**Gold-doped crystals: distance to the site's neighbours and change in volume per atom**

Here we collect 19 gold-doped crystals. For each, the distance to the site's neighbours and change in volume per atom were calculated with PET-OMAD-S, using UPET 0.3.1.

```
crystal,crystal structure,defect,mean distance to neighbours (Å),change in volume (%)
AlAgO2,P6_3/mmc,"Au-doped, cell of 32 atoms",2.0582,0.085
Ag5Pb2O6,P-31m,"Au-doped, cell of 26 atoms",2.3241,0.024
ZnS,R3m,"Au-doped, cell of 30 atoms",2.4198,0.916
ZnCd3SeS3,Ima2,"Au-doped, cell of 32 atoms",2.4729,0.716
PdSe,P4_2/m,"Au-doped, cell of 32 atoms",2.4839,0.552
ZnSnAs2,P-4m2,"Au-doped, cell of 32 atoms",2.4914,0.641
SrZnPdSi2,I-4m2,"Au-doped, cell of 25 atoms",2.5056,0.659
NiSi,Pmmn,"Au-doped, cell of 32 atoms",2.5774,3.036
LaZnAgAs2,P3m1,"Au-doped, cell of 30 atoms",2.6267,0.059
PdSe2,Pa-3,"Au-doped, cell of 24 atoms",2.6732,1.570
ZrTi2PtSi4,Pm,"Au-doped, cell of 32 atoms",2.6788,1.095
Rh,fcc,"Au-doped, cell of 27 atoms",2.7158,0.937
Al3CuAg,P3m1,"Au-doped, cell of 45 atoms",2.7332,-0.046
Ti3Pd5,P4/mmm,"Au-doped, cell of 32 atoms",2.7516,0.447
Al2Cu,P-3m1,"Au-doped, +2% biaxial strain in the (0001) plane, cell of 27 atoms",2.7813,0.855
In2Pt,antifluorite,"Au-doped, cell of 24 atoms",2.8186,0.769
Mg2Pb4SeS5,P3m1,"Au-doped, cell of 36 atoms",2.8785,-1.099
Ti2Ag,I4/mmm,"Au-doped, cell of 27 atoms",2.8829,-0.175
LiSb,P4/mmm,"Au-doped, cell of 32 atoms",3.0815,0.271
```

Au-doped NiSi has the largest change in volume per atom of the table, 3.036 %. At the other end is Au-doped Mg2Pb4SeS5, with -1.099 %. The change in volume per atom does not follow the distance to the site's neighbours in any clear way across this table. Averaged over the 3 crystals that contain silicon, the change in volume per atom is 1.597 %, compared with 0.408 % for the remaining crystals.